Values of maximum atomic spin moment and degree of spin polarisation near the Fermi level for 13 crystals with the cubic Laves structure are given below. They were computed with VASP 6.6.1 using PBE.

```
crystal  max. spin moment of an atom (μB)  degree of spin polarisation (%)
Fe2Ni                                 2.1                            20.99
HfFe2                                 1.9                             1.37
HfCo2                                 0.6                            34.97
YFe2                                  1.9                            13.52
Co2W                                  0.4                            14.84
FeNi2                                 3.0                            72.43
ZrMn2                                 0.9                            41.88
ScFe2                                 1.7                            22.96
LuFe2                                 1.8                             8.89
LuMn2                                 0.3                            38.92
DyAl2                                 4.6                            68.46
Co2Mo                                 0.8                            34.30
ZrFe2                                 1.9                            15.16
```

No clear dependence of maximum atomic spin moment on degree of spin polarisation near the Fermi level is apparent in these data. Maximum atomic spin moment: maximum 4.6 μB for DyAl2, minimum 0.3 μB for LuMn2.